# Table of density, mean nearest-neighbour distance and formation energy for crystals that contain oxygen

Using SevenNet at the SevenNet-0 level, the density, mean nearest-neighbour distance and formation energy were obtained for 14 crystals that contain oxygen. They are listed below. The mean atomic mass column is obtained from the formula, not from the calculations.

| crystal | mean atomic mass (u) | density (g/cm³) | mean nearest-neighbour distance (Å) | formation energy (eV/atom) |
|---|---|---|---|---|
| Sn2TeO5 (C2/c) | 55.6 | 6.16 | 2.0357 | -1.1672 |
| Mg2Cu3O5 (Imm2) | 31.9 | 4.80 | 1.9739 | -1.2955 |
| SrCu2O3 (Cmmm) | 43.8 | 5.34 | 2.0348 | -1.3602 |
| Cu2SiO4 (I4_1/amd) | 31.3 | 4.69 | 1.7366 | -1.4368 |
| Ge2SnO6 (C222) | 40.0 | 3.56 | 1.7694 | -1.5111 |
| Zn2GeO4 (I-42d) | 38.2 | 5.02 | 1.8423 | -1.5932 |
| Ca2GaAuO4 (P4/mmm) | 51.4 | 6.27 | 2.2066 | -1.7128 |
| Sr2Ti2Sb2OF2 (I4/mmm) | 63.2 | 5.25 | 2.4368 | -2.2545 |
| HfTiSn2O6 (Fm-3m) | 56.0 | 7.03 | 2.1600 | -2.3362 |
| ScInO3 (P2/m) | 41.6 | 5.63 | 2.1009 | -2.4364 |
| ZrNb3O8 (Pmm2) | 41.5 | 3.54 | 1.9644 | -2.5417 |
| SrLi2TaNbO7 (P4/mmm) | 40.6 | 5.48 | 2.0580 | -2.7403 |
| KScHf2O6 (P4/mmm) | 53.7 | 6.59 | 2.1891 | -3.0116 |
| HfO2 (Pca2_1) | 70.2 | 10.37 | 2.0835 | -3.5693 |

Where the density is higher, the mean atomic mass is mostly higher too. Compare Ca2GaAuO4 with Sr2Ti2Sb2OF2: the density is 6.27 g/cm³ and 5.25 g/cm³ respectively, so Ca2GaAuO4 has the higher density, yet its mean atomic mass is lower (51.4 u against 63.2 u).

The heavier atoms of Sr2Ti2Sb2OF2 would by themselves raise its density, but each occupies 20.0 Å³ against 13.6 Å³ in Ca2GaAuO4, and this makes Sr2Ti2Sb2OF2 the less dense crystal. Crystals that contain hafnium (3 of them) have an average density of 8.00 g/cm³, and the others one of 5.07 g/cm³. With almost equal densities, 5.34 g/cm³ for SrCu2O3 and 5.25 g/cm³ for Sr2Ti2Sb2OF2, the two still differ clearly in mean atomic mass (43.8 u, 63.2 u). Of all the entries, HfO2 has the highest density, at 10.37 g/cm³. The lowest is that of ZrNb3O8, at 3.54 g/cm³.